None of the numbers in this table were measured. They are the Young's modulus, elastic constant C44 and formation energy of 17 crystals of space group P-3m1, computed with PET-OMAD-S in UPET 0.3.1.

| crystal | Young's modulus (GPa) | C44 (GPa) | formation energy (eV/atom) |
|---|---|---|---|
| Ti4W5 | 97.9 | 28 | 0.011 |
| Ta4W5 | 208.8 | 79 | -0.094 |
| CuAu5Sn6 | 70.3 | 29 | -0.187 |
| Ge3SeS2 | 92.5 | 59 | -0.263 |
| YGa5N6 | 279.6 | 95 | -0.376 |
| CaCd2Sb2 | 48.1 | 12 | -0.462 |
| WMoN2 | 522.2 | 297 | -0.512 |
| ScNbTe2 | 142.6 | 104 | -0.669 |
| TiAl2Ru3 | 242.6 | 88 | -0.722 |
| NbMo3N4 | 502.4 | 270 | -0.756 |
| LiGaS2 | 93.1 | 25 | -0.933 |
| BaMg2As2 | 79.1 | 38 | -0.937 |
| CsLi3S2 | 9.8 | 6 | -1.009 |
| Sc3C2Cl | 172.6 | 57 | -1.072 |
| Zr2NbC2N | 380.1 | 183 | -1.242 |
| HfTi2C2N | 427.2 | 194 | -1.295 |
| Ca2MgSe3 | 83.2 | 38 | -1.776 |

The Young's modulus and the elastic constant C44 are broadly linked, in that crystals with a higher Young's modulus mostly show a higher elastic constant C44. The tendency does not hold everywhere. Compared with BaMg2As2, LiGaS2 has a higher Young's modulus (93.1 GPa against 79.1 GPa) but a lower elastic constant C44 (25 GPa against 38 GPa).

The highest Young's modulus belongs to WMoN2 (522.2 GPa), while CsLi3S2 has the lowest (9.8 GPa). Of the crystals in the table, 5 contain nitrogen. Their mean Young's modulus is 422.3 GPa, against 111.7 GPa for the others.